## Mean nearest-neighbour distance and surface energy of films that contain germanium

Given below: mean nearest-neighbour distance and surface energy of 6 films that contain germanium. All values were calculated with PET-OMat-S, using UPET 0.3.1.

\begin{tabular}{lrrrr}
\hline
crystal & crystal structure & film & mean nearest-neighbour distance (Å) & surface energy (J/m²) \\
\hline
Si2GeC(11-20) & P6\_3mc & 8.6 Å & 2.015 & 0.28 \\
CdGeP2(11-20) & R3m & 4.0 Å & 2.324 & 0.29 \\
SiGeO4(110) & C222\_1 & 15.2 Å & 1.652 & 0.92 \\
PtGe(100) & Pnma & 11.7 Å & 2.499 & 1.13 \\
NiRuGe2(100) & P2\_1 & 4.8 Å & 2.438 & 1.32 \\
WSiGe(110) & P4/mmm & 6.9 Å & 2.589 & 1.74 \\
\hline
\end{tabular}

The surface energy tends to be higher where the mean nearest-neighbour distance is larger. Si2GeC(11-20) and SiGeO4(110) go against this. Si2GeC(11-20) has the larger mean nearest-neighbour distance (2.015 Å against 1.652 Å), yet its surface energy is lower: 0.28 J/m² against 0.92 J/m². WSiGe(110) has the largest mean nearest-neighbour distance in the table, 2.589 Å, and SiGeO4(110) the smallest, 1.652 Å.